The table below lists the surface energy and electron affinity of 11 films with (010) faces, calculated at the PBE level with SIESTA.

| crystal | crystal structure | film | surface energy (J/m²) | electron affinity (eV) |
|---|---|---|---|---|
| Ag2S(010) | Cmcm | 7.4 Å | 0.22 | 3.7 |
| MgMnS2(010) | Cm | 3.6 Å | 0.45 | 3.8 |
| Ga2InSb3(010) | Imm2 | 6.7 Å | 0.46 | 4.4 |
| Na3Ag2F5(010) | Immm | 4.9 Å | 0.31 | 3.2 |
| ZrHfO4(010) | P2_1/m | 7.2 Å | 0.99 | 2.3 |
| YNbO4(010) | C2/c | 5.5 Å | 1.07 | 3.0 |
| GaInS3(010) | Cm | 7.6 Å | 0.18 | 4.4 |
| ZrO2(010) | P2_1/c | 10.5 Å | 2.27 | 1.1 |
| YScInN3(010) | Imm2 | 7.1 Å | 0.98 | 2.5 |
| La2ScInO6(010) | P2_1/c | 5.7 Å | 1.12 | 1.9 |
| Al4SbAsP2(010) | Cm | 10.1 Å | 0.70 | 4.4 |

For the 4 entries that contain oxygen, the mean electron affinity is 2.1 eV. The remaining entries have a mean of 3.8 eV. On the whole, crystals with a higher surface energy have a smaller electron affinity. Ga2InSb3(010) and Ag2S(010) are an exception: the surface energy of Ga2InSb3(010) is higher (0.46 J/m² against 0.22 J/m²), but its electron affinity of 4.4 eV is larger than that of Ag2S(010) (3.7 eV). Al4SbAsP2(010) and Na3Ag2F5(010) are a further exception: Al4SbAsP2(010) has the higher surface energy (0.70 J/m² against 0.31 J/m²), yet its electron affinity, at 4.4 eV, is larger than that of Na3Ag2F5(010) at 3.2 eV.